Calculated band gap and net spin moment per atom of single layers

In this exercise we examine 13 single layers. The table reports their band gap and net spin moment per atom, each calculated with r2SCAN as implemented in VASP. The geometries were not optimized anew: they had been relaxed beforehand with rev-vdW-DF2.

```
crystal     band gap (eV)  net moment per atom (μB)
FeBr2                0.00                       1.3
FeI2                 0.00                       1.3
Cr2SbIBr2            0.00                       1.1
Cr3AlCl4O4           1.73                       0.8
CrBr3                2.17                       0.8
MnGa2S4              0.00                       0.6
CrAlCl2O2            1.93                       0.5
VCl3                 0.55                       0.5
CrPS4                1.29                       0.5
TiCrS4               0.00                       0.4
CrAgP2Se6            1.11                       0.3
HfVTe2S2             0.00                       0.2
Ni2SbPS6             0.00                       0.2
```

Averaged over the 3 crystals that contain bromine, the net spin moment per atom is 1.1 μB. For the remaining crystals the mean is 0.5 μB. For these crystals, knowing the band gap tells us little about the net spin moment per atom.